Maximum atomic spin moment and gap between filled and empty levels calculated for point defects in crystals that contain chromium

A table of 10 point defects in crystals that contain chromium is given below, with the maximum atomic spin moment and gap between filled and empty levels of each. These quantities were computed with r2SCAN, and the unnamed code was used for the calculations.

```
crystal,crystal structure,defect,max. spin moment of an atom (μB),gap between filled and empty levels (eV)
Cr2CdS4,spinel,"Cr-on-Cd antisite, cell of 28 atoms",3.270,0.197
NaCrSe2,R-3m,"Sb-doped, cell of 28 atoms",2.990,0.000
CrCuS2,R3m,"Sn-doped, cell of 28 atoms",2.735,0.000
CrAl3Cd2S8,R-3m,"N interstitial, cell of 29 atoms",2.711,1.248
MgCr2O4,I4_1/amd,"F-doped, cell of 28 atoms",2.694,0.170
NaCrS2,R-3m,"Cr vacancy, cell of 27 atoms",2.635,0.000
VCr2AlO6,R3,"Sn-doped, cell of 40 atoms",2.478,0.000
CrIn2TeO8,Cmmm,"N-doped, cell of 24 atoms",1.834,0.567
Li2CrO4,Cmcm,12.5% V,0.235,0.063
Na2CrO4,Cmcm,"Na vacancy (4-fold site), cell of 27 atoms",0.087,0.000
```

The maximum atomic spin moment of the N interstitial in CrAl3Cd2S8 (2.711 μB) is close to that of F-doped MgCr2O4 (2.694 μB). Their gap between filled and empty levels, however, differs clearly, with 1.248 eV for the N interstitial in CrAl3Cd2S8 against 0.170 eV for F-doped MgCr2O4. No clear relation between maximum atomic spin moment and gap between filled and empty levels can be seen in this table.